We calculated the mean nearest-neighbour distance and maximum atomic spin moment of 12 crystals that contain rubidium with PBEsol, using the unnamed code. The results are collected in the table. The mean atomic mass needed no calculation beyond the formula.

| crystal | structure | mean atomic mass (u) | mean nearest-neighbour distance (Å) | max. spin moment of an atom (μB) |
|---|---|---|---|---|
| RbFeBr4 | P4/mmm | 77 | 2.72 | 3.50 |
| CsRbCuBr4 | I-4m2 | 86 | 2.72 | 0.41 |
| Rb4MoPbCl12 | R-3m | 59 | 2.70 | 1.19 |
| RbCuBr3 | Pbcn | 78 | 2.66 | 0.35 |
| Rb2VCS | P-6m2 | 53 | 2.62 | 1.10 |
| Rb3Cr2Cl9 | P6_3/mmc | 49 | 2.54 | 2.55 |
| Rb6MnO4 | P6_3mc | 57 | 2.41 | 3.44 |
| Rb4FeAgF8 | C2/m | 47 | 2.27 | 3.70 |
| RbAlCuN2 | P-4m2 | 41 | 2.17 | 0.26 |
| RbFeF4 | P4/mmm | 36 | 2.10 | 3.76 |
| RbV2O5 | Pmmn | 33 | 1.87 | 0.36 |
| RbFeH4 | P4/mmm | 24 | 1.81 | 1.48 |

The maximum atomic spin moment was largest for RbFeF4 (3.76 μB) and smallest for RbAlCuN2 (0.26 μB). In this table, the maximum atomic spin moment and the mean atomic mass showed no clear relation to each other. We split the table into the 3 crystals that contain copper and the rest. Their mean maximum atomic spin moments were 0.34 μB and 2.34 μB.